For 10 crystals that contain gallium, the volume per atom, density and formation energy were calculated with PET-MAD-S 1.6, using UPET, and the results are collected in the following table. The mean atomic mass is not a result of the calculations. It follows directly from the chemical formula.

```
crystal             volume per atom (Å³)  density (g/cm³)  formation energy (eV/atom)  mean atomic mass (u)
Al3Ga2BN6 (Cm)                       9.9             4.39                     −1.0993                 26.27
GaSbP2 (Ima2)                       22.5             4.67                     −0.0928                 63.36
Ga3In5N8 (Cmm2)                     13.9             6.69                     −0.2816                 55.96
Al2GaSb2As5 (Cm)                    25.7             4.80                     −0.1566                 74.18
GaSn2 (P2)                          24.6             6.90                      0.1515                102.38
GaIn2Sb2P (C2/m)                    26.0             6.11                      0.0039                 95.64
Sc5Ga2N7 (R-3m)                     10.7             5.12                     −1.6385                 33.02
Nb2GaC (P6_3/mmc)                   14.5             7.67                     −0.6343                 66.89
YSc2Ga3N6 (Cm)                      11.2             5.83                     −1.0862                 39.34
Nb3Ga (Cu3Au type)                  17.1             8.47                     −0.2328                 87.11
```

As the formation energy increases, the volume per atom mostly increases too. An exception is Al3Ga2BN6. Its formation energy of −1.0993 eV/atom exceeds the −1.6385 eV/atom of Sc5Ga2N7, but its volume per atom, 9.9 Å³, is smaller than that of Sc5Ga2N7, 10.7 Å³.